For 14 crystals of space group R-3m, we calculated the formation energies with PBE in Quantum ESPRESSO, and the results are collected in the table below. Unlike the other columns, the mean atomic mass is obtained from the formula rather than from the calculations.

| crystal | mean atomic mass (u) | formation energy (eV/atom) |
|---|---|---|
| Ga4C3 | 44.99 | 0.505 |
| Si4C | 24.87 | 0.289 |
| B4C3 | 11.32 | 0.228 |
| MgCd3 | 90.38 | -0.035 |
| Al4C3 | 20.57 | -0.145 |
| Pb4Te3Se | 161.32 | -0.448 |
| CoIrSi4 | 60.58 | -0.453 |
| TiGeN2 | 37.13 | -0.464 |
| TiMoC2 | 41.96 | -0.503 |
| NbVC2 | 41.97 | -0.523 |
| Ti4MoN5 | 35.75 | -1.435 |
| Zr5C2N3 | 52.22 | -1.467 |
| Na2Ti3Cl8 | 36.40 | -1.546 |
| Cs2ZrNi3F12 | 42.28 | -2.519 |

For these crystals, knowing the mean atomic mass gives little indication of the formation energy. No consistent direction is found for the formation energy when one element is replaced by heavier ones of its group: B4C3 0.228 eV/atom, Al4C3 -0.145 eV/atom, Ga4C3 0.505 eV/atom.